Results for crystals that contain sulfur: densities of states near the Fermi level

We calculate the densities of states near the Fermi level of 9 crystals that contain sulfur with PBE, using CP2K, and collect the values in the table below. Before these calculations, we relax all crystal structures with rev-vdW-DF2. We take the mean atomic mass from the formula, not from the calculations.

```
crystal	DOS within 0.2 eV of the Fermi level (states/eV per atom)	mean atomic mass (u)
WSbS3 (P3m1)	0.540	80
MoSbS3 (P3m1)	0.499	63
Sn2Te3S (P3m1)	0.497	109
CrSbS3 (P3m1)	0.433	54
TaCrS4 (P-6m2)	0.411	60
ZnCu3S4 (P4mm)	0.367	48
Hf2TeSeS2 (P3m1)	0.334	105
Ti2MoSe4S2 (P3m1)	0.308	64
WSnSe2S2 (P3m1)	0.245	87
```

Sorting by mean atomic mass leaves the density of states near the Fermi level without a recognizable pattern. For MoSbS3 and Ti2MoSe4S2, the density of states near the Fermi level differs clearly (0.499 states/eV per atom and 0.308 states/eV per atom), although the mean atomic mass is nearly the same (63 u and 64 u).